For each of 13 films that contain germanium, we calculated the mean nearest-neighbour distance and surface energy with PBE, using CP2K 2026.2.

```
crystal,crystal structure,film,mean nearest-neighbour distance (Å),surface energy (J/m²)
SrAlGe(11-20),P-6m2,8.7 Å,2.8021,0.78
TiGe2(001),Fddd,6.6 Å,2.6633,1.55
NbGe2(0001),P6_222,4.5 Å,2.6526,1.57
WSiGe(001),Cmcm,9.2 Å,2.5551,1.90
W2Si3Ge(010),Amm2,9.2 Å,2.5374,2.07
PtGe(001),Pnma,12.3 Å,2.5165,1.12
PtGe2(100),Pnnm,11.7 Å,2.4926,1.46
NiPdSiGe(110),Pmm2,7.0 Å,2.4477,0.77
NiPtSiGe(110),P4mm,9.4 Å,2.4284,0.68
Cu2GeSe3(010),Imm2,11.9 Å,2.3916,0.24
NiGe(010),Pnma,3.5 Å,2.3902,1.16
Si4GeC(110),P-1,9.2 Å,2.0213,1.83
GeSnO4(001),P2/c,7.6 Å,1.8984,1.34
```

At the two ends of the mean nearest-neighbour distance range stand SrAlGe(11-20), at the top with 2.8021 Å, and GeSnO4(001), at the bottom with 1.8984 Å. Across the table, the mean nearest-neighbour distance does not follow the surface energy in any obvious way.